Table of effective hole mass and formation energy for crystals that contain oxygen

The following 17 crystals that contain oxygen were calculated with PBE+D3(BJ), using GPAW. For each crystal the table shows the effective hole mass and formation energy.

\begin{tabular}{lrrr}
\hline
crystal & structure & hole mass (mₑ) & formation energy (eV/atom) \\
\hline
SnO & Cmc2\_1 & 0.91 & -1.2195 \\
Ti2CO2 & I-4m2 & 2.91 & -1.7458 \\
RbKSn2O3 & R-3m & 0.21 & -1.5016 \\
Y2TeSeO & R3m & 0.30 & -2.2394 \\
Al2CdSiO6 & P-3m1 & 1.34 & -2.1862 \\
SrSnO2 & P4mm & 0.66 & -2.0097 \\
V2MoSiO10 & P-4 & 3.10 & -2.1513 \\
WMoO4 & P-6m2 & 0.50 & -1.8957 \\
ZnSnO2 & P4/nmm & 0.67 & -1.1912 \\
TaMo2SbO11 & R3m & 2.49 & -2.0009 \\
MgSnO2 & Amm2 & 0.62 & -1.7290 \\
Zn3CdSn2O6 & Pmm2 & 0.63 & -1.0834 \\
BaZrI2O2 & P4mm & 0.71 & -2.4804 \\
ZrGePb2O6 & Pmm2 & 0.53 & -1.9839 \\
ZnCd2SnO4 & Pmm2 & 4.06 & -1.1402 \\
LuBiO3 & P3m1 & 0.54 & -2.3222 \\
MgCdSnO3 & P4mm & 0.67 & -1.4705 \\
\hline
\end{tabular}

We see no clear trend connecting the effective hole mass to the formation energy here. SrSnO2 and TaMo2SbO11 have nearly the same formation energy (−2.0097 eV/atom and −2.0009 eV/atom) but clearly different effective hole masses: 0.66 mₑ and 2.49 mₑ.